**Calculated surface energy and ionisation energy of films that contain carbon**

The following table covers 13 films that contain carbon. The surface energy and ionisation energy given there were calculated in GPAW 26.7.0 with PBEsol.

| crystal | crystal structure | film | surface energy (J/m²) | ionisation energy (eV) |
|---|---|---|---|---|
| Si2CN4(100) | Aea2 | 11.0 Å | 1.30 | 6.62 |
| CsCNO(100) | Pnma | 7.8 Å | 0.09 | 5.71 |
| Si3GeC2(100) | Imm2 | 6.4 Å | 1.62 | 5.15 |
| TiSi3C4(11-20) | P3m1 | 7.8 Å | 2.46 | 4.89 |
| SiSnC2(11-20) | R3m | 8.3 Å | 2.08 | 4.84 |
| Si2Ge2SnC(100) | Imm2 | 3.6 Å | 0.73 | 4.77 |
| Sr2CN2Cl2(010) | C2/m | 6.3 Å | 0.46 | 4.65 |
| VAlC2(11-20) | P6_3mc | 8.2 Å | 2.20 | 4.55 |
| SnGeSiC(11-20) | R3m | 7.4 Å | 1.19 | 4.54 |
| BaP2C(10-10) | R-3m | 9.0 Å | 0.03 | 4.49 |
| Si5Ge2C3(100) | C2 | 7.6 Å | 1.66 | 4.40 |
| Hf4P4C(100) | I4/mmm | 4.5 Å | 0.90 | 4.39 |
| ZrSiC2(11-20) | P6_3mc | 5.0 Å | 1.78 | 3.85 |

Across these crystals, the surface energy and the ionisation energy vary without any clear relation to each other. Taking separately the 3 crystals that contain nitrogen, I find a mean ionisation energy of 5.66 eV, compared with 4.59 eV for the other crystals.